**Volume per atom, formation energy and density of states near the Fermi level computed for crystals that contain bismuth**

8 crystals that contain bismuth were calculated with PBEsol in Quantum ESPRESSO. The table gives their volume per atom, formation energy and density of states near the Fermi level. The mean atomic mass is derived from the composition alone, not from the calculations.

\begin{tabular}{lrrrrr}
\hline
crystal & structure & volume per atom (Å³) & formation energy (eV/atom) & DOS within 0.2 eV of the Fermi level (states/eV per atom) & mean atomic mass (u) \\
\hline
YBi & CsCl type & 28.16 & -0.6998 & 1.1 & 148.94 \\
Ru4BiP & P4mm & 15.66 & 0.2215 & 0.9 & 107.37 \\
Ni2AuBi & F-43m & 16.19 & 0.3230 & 0.8 & 130.83 \\
InTlBi2 & P4/mmm & 29.23 & 0.0240 & 0.6 & 184.29 \\
TiBiO3 & R-3c & 11.89 & -2.1132 & 0.4 & 60.97 \\
CaBi2 & Cmcm & 29.85 & -0.5941 & 0.4 & 152.68 \\
KSrNbBiO6 & F-43m & 14.44 & -2.1603 & 0.2 & 52.46 \\
Ga3BiSbP & P3m1 & 26.64 & -0.0675 & 0.1 & 95.15 \\
\hline
\end{tabular}

Of all entries, CaBi2 reaches the largest volume per atom (29.85 Å³), while TiBiO3 has the smallest (11.89 Å³). As a rule, the entries with higher mean atomic masses also show larger volumes per atom. Ru4BiP and Ga3BiSbP go against this: Ru4BiP has the higher mean atomic mass (107.37 u against 95.15 u), yet its volume per atom is smaller, 15.66 Å³ against 26.64 Å³.